**Table of calculated minimum direct gaps: crystals that contain germanium**

Calculations with r2SCAN in VASP 6.6.1 were carried out for 16 crystals that contain germanium. The resulting minimum direct gaps are summarized in the table. The geometries used here had been obtained beforehand by relaxation with PBEsol. Unlike the other quantities, the mean atomic mass was not calculated but derived from the formula.

| crystal | mean atomic mass (u) | minimum direct gap (eV) |
|---|---|---|
| ZrGeTe4 (Cmc2_1) | 112 | 0.48 |
| Ru2Ge3 (P-4c2) | 84 | 0.44 |
| Cs2GeSnBr3Cl3 (Pmmm) | 80 | 0.18 |
| Ge4SnTe2S3 (R3m) | 76 | 0.34 |
| ZrSi5Ge6 (P3m1) | 56 | 0.80 |
| Si3Ge3SnC (Cm) | 54 | 0.41 |
| Si5Ge7 (Cm) | 54 | 0.46 |
| HfGe4SnO8 (P2/m) | 51 | 1.89 |
| Hf2TiGeO8 (P2/m) | 50 | 2.69 |
| SiGe (P-3m1) | 50 | 0.58 |
| NbGe2SbO6 (Amm2) | 46 | 2.06 |
| ZrHfGe2O8 (Amm2) | 45 | 1.60 |
| GeTeO4 (Cmmm) | 44 | 1.90 |
| ZrTiGe2O6 (P4/mmm) | 38 | 1.80 |
| ZrTiGe2O6 (I4mm) | 38 | 2.98 |
| Li4MgGeO4 (C2/m) | 19 | 1.45 |

In most cases, the minimum direct gap is smaller where the mean atomic mass is higher. An exception to this tendency is provided by Hf2TiGeO8 and Li4MgGeO4: Hf2TiGeO8 has the higher mean atomic mass of the two (50 u against 19 u), yet its minimum direct gap (2.69 eV) is larger than that of Li4MgGeO4 (1.45 eV). Despite almost equal mean atomic masses, 51 u for HfGe4SnO8 and 50 u for SiGe, the two differ markedly in minimum direct gap: 1.89 eV against 0.58 eV. A mean minimum direct gap of 2.05 eV is obtained for the 8 crystals that contain oxygen, and one of 0.46 eV for the rest. The minimum direct gap is largest for ZrTiGe2O6 (I4mm) (2.98 eV) and smallest for Cs2GeSnBr3Cl3 (0.18 eV).